### Table of elastic constant C44, elastic constant C11 and volume per atom for crystals of space group R-3m

This table holds elastic constant C44, elastic constant C11 and volume per atom for 16 crystals of space group R-3m, each obtained from PBE+D3(BJ) calculations run in VASP.

```
crystal,C44 (GPa),C11 (GPa),volume per atom (Å³)
As,53.9,161.17,20.993
ZnCl2,5.2,76.97,21.254
Bi2Se3,28.7,86.91,28.233
Cd2I3Cl,4.7,43.15,33.542
MgBr2,4.9,60.72,26.464
Sb4Te5Se,35.2,84.25,30.545
BP,145.8,414.73,11.476
CdI2,6.2,42.60,35.420
La2Se3,5.7,69.55,31.898
MgI2,5.5,49.25,33.583
Bi4Te3Se3,31.0,80.89,30.768
AlP,34.7,143.85,20.782
MgAl2Se2S2,11.7,97.45,22.074
Bi2Te2Se,30.9,79.55,31.705
MgF2,23.9,169.17,11.404
InP,25.2,101.45,25.713
```

Where the elastic constant C44 is higher, the elastic constant C11 is usually higher too. The trend breaks for Sb4Te5Se and MgF2. Although the elastic constant C44 of Sb4Te5Se is higher, at 35.2 GPa against 23.9 GPa, its elastic constant C11 of 84.25 GPa is lower than the 169.17 GPa of MgF2. The elastic constant C44 ranges from 4.7 GPa for Cd2I3Cl to 145.8 GPa for BP. Mean elastic constant C44: 68.6 GPa for the 3 entries that contain phosphorus, 19.0 GPa for the rest.